**Computed band gaps for a set of crystals that contain oxygen**

The following table reports calculated band gaps for 14 crystals that contain oxygen. The calculations were made with PBE, and Elk 10.4.9 was used throughout. All structures used here were first relaxed with PBEsol. It should be understood that the mean atomic mass follows from the formula and is not a calculated result.

| crystal | structure | band gap (eV) | mean atomic mass (u) |
|---|---|---|---|
| In2O | Pn-3m | 0.00 | 81.9 |
| LaCuSeO | P4/nmm | 1.48 | 74.4 |
| HfTiPb2O6 | Fm-3m | 2.46 | 73.7 |
| LaLuO3 | P3m1 | 4.12 | 72.4 |
| BaSrZrSnO6 | F-43m | 4.33 | 53.1 |
| InCuO2 | P6_3/mmc | 0.39 | 52.6 |
| Na2TaNbO6 | Fm-3m | 1.99 | 41.6 |
| ZnO | zinc blende | 0.71 | 40.7 |
| ZnCuO2 | R3m | 0.00 | 40.2 |
| Zr2GeO6 | I4/mmm | 0.00 | 39.0 |
| ScGaCu2O4 | P-3m1 | 1.07 | 38.2 |
| MgZnO2 | R-3m | 2.66 | 30.4 |
| TiO2 | fluorite | 1.15 | 26.6 |
| Mg2SO | P4/mmm | 3.21 | 24.2 |

No clear relation between the mean atomic mass and the band gap can be discerned in this table. A similar mean atomic mass, 53.1 u for BaSrZrSnO6 and 52.6 u for InCuO2, is accompanied here by a distinct difference in band gap, 4.33 eV as compared with 0.39 eV. The 4 crystals that contain copper have a mean band gap of 0.73 eV, while the remaining crystals have a mean of 2.06 eV.